# Crystals of space group P3m1 that contain selenium: mean nearest-neighbour distance, elastic constant C13 and elastic constant C11

The table lists the mean nearest-neighbour distance, elastic constant C13 and elastic constant C11 of 10 crystals of space group P3m1 that contain selenium, all calculated with PET-OMAD-S in UPET 0.3.1.

```
crystal     mean nearest-neighbour distance (Å)  C13 (GPa)  C11 (GPa)
Zn2SeS                                    2.351       39.6     115.43
CuBSe2                                    2.111       58.0      99.78
Zn2HgTe2Se                                2.567       30.7      79.28
Hg3SeS2                                   2.558       39.3      78.47
Cd2HgSe3                                  2.638       36.5      75.15
Cd4TeSe2S                                 2.616       34.4      69.42
Mg6Te2SeS3                                2.520       30.6      66.83
MgCdSe2                                   2.592       34.5      65.28
Hg4Te2SeS                                 2.675       31.5      60.60
CdPbSe2                                   2.706       30.7      47.38
```

The mean nearest-neighbour distance ranges from 2.111 Å for CuBSe2 to 2.706 Å for CdPbSe2. The mean nearest-neighbour distance and the elastic constant C11 tend to move in opposite directions: crystals with a larger mean nearest-neighbour distance mostly show a lower elastic constant C11. The tendency does not hold for Zn2HgTe2Se and Mg6Te2SeS3. Of the two, Zn2HgTe2Se has the larger mean nearest-neighbour distance (2.567 Å against 2.520 Å), while its elastic constant C11 is higher: 79.28 GPa against 66.83 GPa. A further case runs counter to this pattern. Of the two, Cd2HgSe3 has the larger mean nearest-neighbour distance (2.638 Å, against 2.592 Å for MgCdSe2), and still its elastic constant C11 is higher, with 75.15 GPa compared with 65.28 GPa.